All values in the following table come from PBE calculations in FLEUR and give the band gap and surface energy of 9 films that contain lead.

| crystal | crystal structure | film | band gap (eV) | surface energy (J/m²) |
|---|---|---|---|---|
| CaPbO2(100) | Pmma | 4.9 Å | 2.10 | 0.251 |
| PbS(001) | rock salt | 12.0 Å | 1.36 | 0.138 |
| PbTe(001) | rock salt | 6.6 Å | 1.26 | 0.111 |
| SnPbSe2(100) | P4/nmm | 8.7 Å | 0.84 | 0.198 |
| Pb2TeS(110) | P4/mmm | 9.5 Å | 0.33 | 0.159 |
| PbBi(110) | P4/mmm | 10.0 Å | 0.00 | 0.322 |
| PbSe(110) | rock salt | 6.6 Å | 0.00 | 0.505 |
| Pb2SeS(11-20) | R-3m | 6.5 Å | 0.00 | 0.519 |
| MgPb(11-20) | R-3m | 8.9 Å | 0.00 | 0.494 |

There is a general tendency for the surface energy to be lower in crystals whose band gap is larger, with some exceptions. The tendency does not hold for CaPbO2(100) and PbTe(001). Although the band gap of CaPbO2(100) is larger (2.10 eV against 1.26 eV), its surface energy is higher than that of PbTe(001) (0.251 J/m² against 0.111 J/m²).